# Computed gap between filled and empty levels, maximum shift of a host atom, outward shift of the neighbours and defect formation energy for a set of point defects in crystals that contain aluminium

We report the gap between filled and empty levels, maximum shift of a host atom, outward shift of the neighbours and defect formation energy of 8 point defects in crystals that contain aluminium. Every value results from a calculation with PBE in VASP 6.6.1.

```json
[
  {"crystal": "AlInO3", "crystal structure": "Cm", "defect": "In-on-Al antisite (6-fold site), cell of 30 atoms", "gap between filled and empty levels (eV)": 1.7, "max. shift of a host atom (Å)": 0.31, "mean outward shift of neighbours (Å)": 0.20, "defect formation energy (eV)": 3.492},
  {"crystal": "ScAlInN3", "crystal structure": "P3m1", "defect": "Al-on-In antisite, cell of 24 atoms", "gap between filled and empty levels (eV)": 1.6, "max. shift of a host atom (Å)": 0.37, "mean outward shift of neighbours (Å)": -0.11, "defect formation energy (eV)": -2.527},
  {"crystal": "Sc4AlIn2N7", "crystal structure": "R3m", "defect": "In-on-Sc antisite (site 2 of 4), cell of 42 atoms", "gap between filled and empty levels (eV)": 1.2, "max. shift of a host atom (Å)": 0.08, "mean outward shift of neighbours (Å)": 0.06, "defect formation energy (eV)": 4.596},
  {"crystal": "AlGaIn2N4", "crystal structure": "Cm", "defect": "In-on-Ga antisite (site 1 of 2), cell of 32 atoms", "gap between filled and empty levels (eV)": 0.5, "max. shift of a host atom (Å)": 0.16, "mean outward shift of neighbours (Å)": 0.15, "defect formation energy (eV)": 0.901},
  {"crystal": "AlGa2Sb2As", "crystal structure": "Imm2", "defect": "As-on-Ga antisite (next to 4 Sb), cell of 30 atoms", "gap between filled and empty levels (eV)": 0.2, "max. shift of a host atom (Å)": 0.13, "mean outward shift of neighbours (Å)": 0.11, "defect formation energy (eV)": 1.385},
  {"crystal": "Y2ScAlN4", "crystal structure": "R-3m", "defect": "N vacancy (next to 3 Sc and 3 Y), cell of 31 atoms", "gap between filled and empty levels (eV)": 0.0, "max. shift of a host atom (Å)": 0.08, "mean outward shift of neighbours (Å)": 0.06, "defect formation energy (eV)": 3.562},
  {"crystal": "InAlN2", "crystal structure": "I-42d", "defect": "N vacancy, cell of 31 atoms", "gap between filled and empty levels (eV)": 0.0, "max. shift of a host atom (Å)": 0.23, "mean outward shift of neighbours (Å)": 0.22, "defect formation energy (eV)": 2.953},
  {"crystal": "AlGa4InSb6", "crystal structure": "P3m1", "defect": "Ga vacancy (site 1 of 4), cell of 35 atoms", "gap between filled and empty levels (eV)": 0.0, "max. shift of a host atom (Å)": 0.35, "mean outward shift of neighbours (Å)": -0.30, "defect formation energy (eV)": 2.109}
]
```

The 3 crystals that contain gallium have a mean gap between filled and empty levels of 0.2 eV, and the remaining ones a mean gap between filled and empty levels of 0.9 eV. The entries do not reveal a consistent dependence of the maximum shift of a host atom on the gap between filled and empty levels.

The defects here are neutral. Their energies assume that atoms are exchanged with the pure elements.